**Calculated effective electron mass, density and effective hole mass for crystals that contain silicon**

The table lists the effective electron mass, density and effective hole mass of 8 crystals that contain silicon, calculated with BEEF-vdW in VASP.

| crystal | structure | electron mass (mₑ) | density (g/cm³) | hole mass (mₑ) |
|---|---|---|---|---|
| MgBeSi2As4 | I-4 | 0.239 | 3.7 | 0.2 |
| MgCu2SiSe4 | I-42m | 0.121 | 4.5 | 0.4 |
| Y2Si2Se7 | C2/m | 0.321 | 4.1 | 0.5 |
| MgAg2SiSe4 | I-42m | 0.132 | 4.6 | 0.9 |
| Sr2SiGeO6 | P4/mmm | 0.204 | 5.7 | 1.0 |
| Y2Si2S7 | C2/m | 0.441 | 2.8 | 1.0 |
| HfSiS4 | I4_1/amd | 0.352 | 4.4 | 1.1 |
| Sr2SiGeO6 | Pmma | 0.209 | 5.7 | 1.2 |

A larger effective electron mass tends to come with a lower density. Sr2SiGeO6 (Pmma) and MgCu2SiSe4 go against this. Sr2SiGeO6 (Pmma) has the larger effective electron mass (0.209 mₑ against 0.121 mₑ), yet its density, 5.7 g/cm³, is higher than that of MgCu2SiSe4, 4.5 g/cm³. The tendency likewise fails for HfSiS4 and MgBeSi2As4. With 0.352 mₑ against 0.239 mₑ, HfSiS4 has the larger effective electron mass, while its density (4.4 g/cm³) is higher than that of MgBeSi2As4 (3.7 g/cm³).